The table below lists 8 crystals of space group P6_3/mmc with their maximum zone-centre phonon frequency without LO shift, bulk modulus and density, all calculated with PBEsol in the unnamed plane-wave code.

```
crystal   max. phonon at Γ, no LO shift (cm⁻¹)  bulk modulus (GPa)  density (g/cm³)
Pt2Bi3                                   129.0                 107            13.81
YGaPt2                                   196.1                 146            12.48
TaC                                      711.7                 269            12.45
Zn3Pt2                                   199.1                 125            11.62
GaInO3                                   650.5                 186             6.69
LiTaF3                                   560.9                  54             4.75
Ti3AlN2                                  586.7                 190             4.71
Ti3Al3C5                                 935.8                 212             4.09
```

Pt2Bi3 has the highest density of the table, 13.81 g/cm³. At the other end is Ti3Al3C5, with 4.09 g/cm³. Crystals with a higher maximum zone-centre phonon frequency without LO shift mostly have a lower density, although this is a tendency rather than a strict rule.

Not every pair follows this. Although TaC has a higher maximum zone-centre phonon frequency without LO shift than LiTaF3 (711.7 cm⁻¹ against 560.9 cm⁻¹), its density is higher (12.45 g/cm³ against 4.75 g/cm³). The 3 crystals that contain platinum have a mean density of 12.64 g/cm³, while the others have a mean of 6.54 g/cm³.